Calculated values for films with (110) faces: ionisation energy and band gap

Here we turn to 7 films with (110) faces. Their ionisation energy and band gap, as listed in the table, come from calculations with PBEsol performed in VASP 6.6.1.

\begin{tabular}{lrrrr}
\hline
crystal & crystal structure & film & ionisation energy (eV) & band gap (eV) \\
\hline
SnO2(110) & rutile & 16.8 Å & 7.411 & 0.71 \\
PbCl2(110) & fluorite & 4.9 Å & 6.832 & 3.60 \\
LiAlH4(110) & P-43m & 8.5 Å & 6.554 & 3.48 \\
HfSiO4(110) & F-43m & 11.6 Å & 5.525 & 0.93 \\
Si(110) & diamond & 5.8 Å, H-capped & 4.832 & 1.38 \\
MgO(110) & – & 7 Å, Mg at the surface & 4.630 & 1.90 \\
LiH(110) & rock salt & 18.3 Å & 4.229 & 2.69 \\
\hline
\end{tabular}

Of the crystals listed, SnO2(110) has the highest ionisation energy, at 7.411 eV, and LiH(110) the lowest, at 4.229 eV. No clear relation between band gap and ionisation energy emerges from this table.